The table holds calculated minimum direct gaps of 10 crystals that contain germanium. Method: PBE. Program: CP2K. These calculations start from structures relaxed with another method, PBEsol. The mean atomic mass follows directly from the formula. It was not calculated.

| crystal | structure | minimum direct gap (eV) | mean atomic mass (u) |
|---|---|---|---|
| Hf3GeO8 | Pmm2 | 2.12 | 61.34 |
| BaHfGe2O7 | Imma | 2.15 | 52.10 |
| BaGe2SnO7 | Imma | 0.91 | 46.66 |
| BaZrGe2O7 | Imma | 2.21 | 44.16 |
| Ge2SnO6 | C222 | 2.65 | 40.00 |
| TiGeC2 | P6_3mc | 1.39 | 36.13 |
| GeO2 | P3_221 | 3.44 | 34.88 |
| Ti3GeO8 | Cm | 2.59 | 28.69 |
| Ge2CO6 | C2 | 3.87 | 28.14 |
| Si3GeC4 | P3m1 | 3.35 | 25.62 |

A larger minimum direct gap mostly goes with a lower mean atomic mass. Hf3GeO8 and BaGe2SnO7 break the trend. The minimum direct gap is larger for Hf3GeO8 (2.12 eV) than for BaGe2SnO7 (0.91 eV). The mean atomic mass is higher for Hf3GeO8 (61.34 u) than for BaGe2SnO7 (46.66 u).